Listed below are 6 crystals of space group P4/mmm with their minimum optical phonon frequency and mean nearest-neighbour distance. All values were calculated with PBE+D3 in VASP 6.6.1.

| crystal | min. optical phonon at Γ (cm⁻¹) | mean nearest-neighbour distance (Å) |
|---|---|---|
| NaAs | 137.83 | 2.9484 |
| NaBi | 96.13 | 3.3996 |
| NaPb | 105.91 | 3.3800 |
| K2BrCl | 48.51 | 3.2742 |
| LiBi | 189.44 | 3.1418 |
| NaSb | 113.27 | 3.2443 |

Where the minimum optical phonon frequency is higher, the mean nearest-neighbour distance is mostly smaller. Against this tendency, NaBi has a higher minimum optical phonon frequency than K2BrCl (96.13 cm⁻¹ against 48.51 cm⁻¹) and still a larger mean nearest-neighbour distance (3.3996 Å against 3.2742 Å). When one element is exchanged for heavier members of the same group, as in NaAs 2.9484 Å, NaSb 3.2443 Å, NaBi 3.3996 Å, the mean nearest-neighbour distance rises at each step.